Carbon-doped crystals: computed change in volume per atom and distance to the site's neighbours

We calculated the change in volume per atom and distance to the site's neighbours of 13 carbon-doped crystals. The method was PBE, and the program was VASP 6.6.1. The results are in the table.

\begin{tabular}{lrrrr}
\hline
crystal & crystal structure & defect & change in volume (\%) & mean distance to neighbours (Å) \\
\hline
NbMoN2 & P6\_3/mmc & C-doped, cell of 32 atoms & 0.25 & 2.2064 \\
AlP & wurtzite & C-doped, cell of 36 atoms & -2.96 & 2.0091 \\
Li2F & CdI2 type & C-doped, cell of 27 atoms & 7.05 & 2.0078 \\
TaW2N3 & P-6m2 & C-doped, cell of 24 atoms & 0.13 & 2.1811 \\
Al2Ga3InN6 & Cm & C-doped, cell of 24 atoms & 0.92 & 2.0456 \\
Ge & diamond & C-doped, cell of 32 atoms & -3.94 & 2.1076 \\
AlGa5P3N3 & P3m1 & C-doped, cell of 36 atoms & -0.21 & 2.0648 \\
GaInSbAs & R3m & C-doped, cell of 28 atoms & -4.86 & 2.1391 \\
GaP & wurtzite & C-doped, cell of 36 atoms & -2.78 & 2.0445 \\
B6PN5 & Cm & C-doped, cell of 36 atoms & 0.21 & 1.5970 \\
YN & rock salt & C-doped, cell of 32 atoms & 0.70 & 2.4804 \\
Al3B2P5 & Imm2 & C-doped, cell of 30 atoms & -3.89 & 1.8049 \\
Sc3AlN4 & I4/mmm & C-doped, cell of 32 atoms & 1.05 & 2.2419 \\
\hline
\end{tabular}

Of all the crystals, C-doped YN reached the largest distance to the site's neighbours: 2.4804 Å. C-doped B6PN5 had the smallest distance to the site's neighbours: 1.5970 Å. In these crystals, the distance to the site's neighbours did not follow the change in volume per atom in any clear way. The mean distance to the site's neighbours was 1.9041 Å for the 5 crystals that contain phosphorus. It was 2.1762 Å for all other crystals.